**Computed values of maximum atomic spin moment, volume per atom and Fermi velocity for crystals of two elements**

The maximum atomic spin moment, volume per atom and Fermi velocity of 6 crystals of two elements were calculated with MS2 by means of GPAW. The values are reported in the table below.

```
crystal	max. spin moment of an atom (μB)	volume per atom (Å³)	mean Fermi velocity (×10⁵ m/s)
GaNi3 (Cu3Au type)	0.4	11.02	3.3
Fe3Ge (Cu3Au type)	2.2	11.79	3.0
FePt (P4/mmm)	3.1	13.59	5.6
MnPd (CsCl type)	4.0	14.80	6.8
TiSi2 (fluorite)	0.4	17.45	4.8
MnHg (CsCl type)	3.9	17.79	7.3
```

The largest volume per atom in the table is found for MnHg (17.79 Å³), and the smallest volume per atom for GaNi3 (11.02 Å³). The volume per atom tends to be larger where the Fermi velocity is higher. An exception is provided by GaNi3 and Fe3Ge. The Fermi velocity is higher for GaNi3, at 3.3 ×10⁵ m/s compared with 3.0 ×10⁵ m/s, yet the volume per atom of GaNi3 is smaller, at 11.02 Å³ compared with 11.79 Å³.